The Young's modulus, bulk modulus and mean nearest-neighbour distance of 6 crystals of space group P-6m2 are given in the table below. None of these values is measured: each was calculated with WC in SIESTA 5.4.2.

```
crystal    Young's modulus (GPa)  bulk modulus (GPa)  mean nearest-neighbour distance (Å)
BaSrO2                    111.48               89.07                                2.610
InAu2Sn                    40.04               89.56                                2.828
Zn3Au                     119.86              125.00                                2.646
SiGe                      130.06               78.93                                2.393
LaYBe3As4                  86.37               70.17                                2.351
Y2Be3As4                   87.54               71.56                                2.328
```

Zn3Au comes out with the highest bulk modulus in the table, 125.00 GPa, whilst LaYBe3As4 has the lowest bulk modulus, 70.17 GPa. Broadly speaking, the mean nearest-neighbour distance and the bulk modulus rise together, though there are some exceptions. One exception concerns InAu2Sn and Zn3Au. The mean nearest-neighbour distance is larger for InAu2Sn (2.828 Å) than for Zn3Au (2.646 Å), while the bulk modulus of InAu2Sn, at 89.56 GPa, is lower than that of Zn3Au, at 125.00 GPa.